Films with (010) faces that contain germanium: band gap, ionisation energy, surface energy relative to the bulk and H2 and electron affinity

Below are band gap, ionisation energy, surface energy relative to the bulk and H2 and electron affinity for 10 films with (010) faces that contain germanium. Every value comes from PBEsol calculations done in GPAW 26.7.0.

```
crystal,crystal structure,film,band gap (eV),ionisation energy (eV),surface energy against bulk and H2 (J/m²),electron affinity (eV)
Ge5Sn(010),Imm2,"12.4 Å, H-capped",0.24,4.2,0.4,3.937
Si3GeSn2(010),Imm2,"8.3 Å, H-capped",0.64,4.4,0.3,3.755
Si3Ge(010),Cc,"10.0 Å, H-capped",0.15,4.1,0.2,3.973
Si2Ge3Sn(010),Imm2,"6.1 Å, H-capped",0.91,4.3,0.3,3.354
SiGe(010),Cm,"5.9 Å, H-capped",1.33,4.7,0.3,3.355
SiGe2Sn(010),Fmm2,"9.9 Å, H-capped",0.54,4.5,0.5,3.918
Si4GeSn(010),Imm2,"8.0 Å, H-capped",0.79,4.5,0.2,3.669
Si5Ge(010),Imm2,"11.6 Å, H-capped",0.84,4.5,0.2,3.711
SiGe4Sn(010),Imm2,"8.2 Å, H-capped",0.78,4.3,0.3,3.571
Si3Ge2Sn(010),Imm2,"6.0 Å, H-capped",1.01,4.5,0.3,3.499
```

As a rule, though with exceptions, the band gap is larger in crystals whose ionisation energy is higher. Not every pair follows the tendency. The ionisation energy of SiGe2Sn(010) is higher than that of Si2Ge3Sn(010) (4.5 eV versus 4.3 eV), while its band gap of 0.54 eV is smaller than the 0.91 eV of Si2Ge3Sn(010). Looking down the ionisation energy column, the values run from 4.1 eV for Si3Ge(010) to 4.7 eV for SiGe(010).